## Calculated ionisation energy, minimum direct gap and surface energy of films that contain mercury

We have now completed LDA calculations in GPAW 26.7.0 for 12 films that contain mercury, and the table below gives the resulting ionisation energy, minimum direct gap and surface energy for each of them.

\begin{tabular}{lrrrrr}
\hline
crystal & crystal structure & film & ionisation energy (eV) & minimum direct gap (eV) & surface energy (J/m²) \\
\hline
MgHgS2(11-20) & R3m & 8.1 Å & 6.258 & 1.69 & 0.516 \\
ZnCdHgS3(010) & Imm2 & 5.9 Å & 5.810 & 1.31 & 0.537 \\
Hg2AsI(11-20) & R3m & 4.4 Å & 5.800 & 2.02 & 0.161 \\
CdHgSeS(11-20) & R3m & 8.4 Å & 5.767 & 0.99 & 0.375 \\
CdHgTeS(11-20) & P3m1 & 6.5 Å & 5.740 & 1.35 & 0.278 \\
CdHgTeSe(11-20) & P3m1 & 4.4 Å & 5.660 & 1.73 & 0.253 \\
Hg2TeSe(11-20) & P3m1 & 6.6 Å & 5.496 & 1.04 & 0.237 \\
Hg3TeS2(11-20) & P3m1 & 6.4 Å & 5.467 & 0.78 & 0.291 \\
ZnHgTeSe(11-20) & R3m & 6.4 Å & 5.435 & 1.17 & 0.276 \\
Hg2TeS(11-20) & R3m & 4.3 Å & 5.375 & 1.24 & 0.207 \\
Ag2HgSiTe4(100) & I-42m & 6.2 Å & 5.211 & 0.94 & 0.483 \\
ZnHg4Te5(100) & Imm2 & 9.0 Å & 5.072 & 0.79 & 0.283 \\
\hline
\end{tabular}

- The largest minimum direct gap in the table belongs to Hg2AsI(11-20) (2.02 eV), and the smallest to Hg3TeS2(11-20) (0.78 eV).
- On the whole, crystals with a higher ionisation energy also tend to have a larger minimum direct gap, although the trend is not without exceptions.
- This tendency does not hold everywhere. ZnCdHgS3(010) has a higher ionisation energy than CdHgTeSe(11-20) (5.810 eV against 5.660 eV), yet its minimum direct gap of 1.31 eV is smaller than the 1.73 eV of CdHgTeSe(11-20).
- The 8 crystals that contain tellurium have a mean minimum direct gap of 1.13 eV, against 1.50 eV for the remaining ones.